Computed volume per atom and density of states near the Fermi level across crystals of space group Pmn2_1

This section collects volume per atom and density of states near the Fermi level for 13 crystals of space group Pmn2_1. The values are results of PBEsol calculations carried out with the unnamed code.

```
crystal	volume per atom (Å³)	DOS within 0.2 eV of the Fermi level (states/eV per atom)
ZrPtGe2	17.4	0.381
CoAuSi2	13.8	0.327
FeSbTeC	18.7	0.658
FeCoTeC	13.2	0.578
TiNiGe2	14.3	0.421
FeIrTeC	14.7	0.590
Zr2SiGe	17.8	0.245
CoPtSi2	13.2	0.203
GaNiPdAs	14.6	0.311
TiNiSi2	12.7	0.379
NiPdGe2	14.5	0.273
ZrPtSi2	15.5	0.277
MnCoCS	10.6	0.599
```

The density of states near the Fermi level does not follow the volume per atom in any evident way for this set of crystals. Although FeIrTeC and GaNiPdAs are very close in volume per atom, at 14.7 Å³ and 14.6 Å³, their values of the density of states near the Fermi level, 0.590 states/eV per atom and 0.311 states/eV per atom, are clearly apart. Among these crystals, FeSbTeC has the largest volume per atom (18.7 Å³), while MnCoCS has the smallest (10.6 Å³).